## Volume per atom, density, static permittivity and electronic permittivity across crystals that contain selenium

What follows are the calculated volume per atom, density, static permittivity and electronic permittivity of 7 crystals that contain selenium. The method was r2SCAN, and the program was the unnamed code.

```
crystal	structure	volume per atom (Å³)	density (g/cm³)	static relative permittivity	electronic relative permittivity
LiGaSiSe4	I-4	24.860	4.014	8.0	5.434
Zn4SeS3	Pm	20.343	4.456	8.7	5.616
CaMg5Se6	Cm	27.651	3.180	6.7	4.167
Cu2B2SeS3	C2	14.720	4.567	9.3	8.079
GeSe2	I-42d	28.197	4.526	9.3	6.522
Li2AlInSeS3	P1	22.090	3.109	7.3	4.500
BeCd2Se3	Cc	24.235	5.376	9.8	6.290
```

As a rule, the static permittivity is higher where the density is higher. Compare CaMg5Se6 with Li2AlInSeS3. The density is 3.180 g/cm³ for CaMg5Se6 and 3.109 g/cm³ for Li2AlInSeS3. The static permittivity is 6.7 for CaMg5Se6 and 7.3 for Li2AlInSeS3. So CaMg5Se6 has the higher density but the lower static permittivity.